Films that contain aluminium: work function, mean nearest-neighbour distance and surface energy

The work function, mean nearest-neighbour distance and surface energy below were calculated for 9 films that contain aluminium with PBE, using the unnamed plane-wave code.

| crystal | crystal structure | film | work function (eV) | mean nearest-neighbour distance (Å) | surface energy (J/m²) |
|---|---|---|---|---|---|
| TiAl4(11-20) | R-3m | 7.3 Å | 3.8 | 2.75 | 1.170 |
| Al4CuRu(100) | P4/nmm | 8.3 Å | 4.1 | 2.46 | 1.254 |
| MgAlAu2(10-10) | P6_3/mmc | 3.8 Å | 4.2 | 2.69 | 1.167 |
| TiNbAl2Ru4(10-10) | R-3m | 3.8 Å | 4.2 | 2.47 | 2.650 |
| TiTaAlC(10-10) | P-3m1 | 5.3 Å | 4.4 | 2.27 | 2.562 |
| Mn2AlB2(100) | Cmmm | 8.7 Å | 4.5 | 2.01 | 3.123 |
| Al2CoCu(110) | P4/mmm | 10.2 Å | 4.7 | 2.47 | 1.538 |
| Al5NiPt2Ru2(110) | P4mm | 4.4 Å | 4.8 | 2.54 | 1.679 |
| Al6CoNi3Ru2(010) | Cmmm | 6.2 Å | 4.8 | 2.48 | 1.823 |

- Where the mean nearest-neighbour distance is larger, the surface energy is usually lower.
- Compare Al6CoNi3Ru2(010) and Al4CuRu(100): the mean nearest-neighbour distance of Al6CoNi3Ru2(010) is larger (2.48 Å against 2.46 Å), but its surface energy is higher (1.823 J/m² against 1.254 J/m²).
- At 3.123 J/m², the surface energy of Mn2AlB2(100) is the highest in the table. At 1.167 J/m², that of MgAlAu2(10-10) is the lowest.
- Al4CuRu(100) and TiNbAl2Ru4(10-10) have nearly the same mean nearest-neighbour distance (2.46 Å and 2.47 Å) but clearly different surface energy: 1.254 J/m² against 2.650 J/m².